### Bulk modulus, maximum zone-centre phonon frequency without LO shift and density in a set of crystals that contain platinum

Here are 8 crystals that contain platinum. The columns show bulk modulus, maximum zone-centre phonon frequency without LO shift and density. These are calculated values. The method is EAM, and the program is LAMMPS.

```
crystal            bulk modulus (GPa)  max. phonon at Γ, no LO shift (cm⁻¹)  density (g/cm³)
Fe3Co3Ni5Pt (Pm)                  170                                   305            10.21
Al2Cu4Pt (R3m)                     98                                   289             8.88
FeNi4Pd2Pt (Pmm2)                 169                                   280            11.69
Fe2Ni3Pt3 (Pmmm)                  194                                   267            14.93
Fe2PdPt (Pmm2)                    175                                   259            13.30
FeCo3Pt4 (P-4m2)                  223                                   258            16.34
FeCoPt2 (R-3m)                    217                                   248            16.40
Ag4Pt (Immm)                      123                                   182            12.87
```

A higher density mostly goes with a higher bulk modulus. The link is not strict. Not every pair fits. Ag4Pt has the higher density, 12.87 g/cm³ compared with 10.21 g/cm³ for Fe3Co3Ni5Pt. Its bulk modulus, 123 GPa, is lower than the 170 GPa of Fe3Co3Ni5Pt.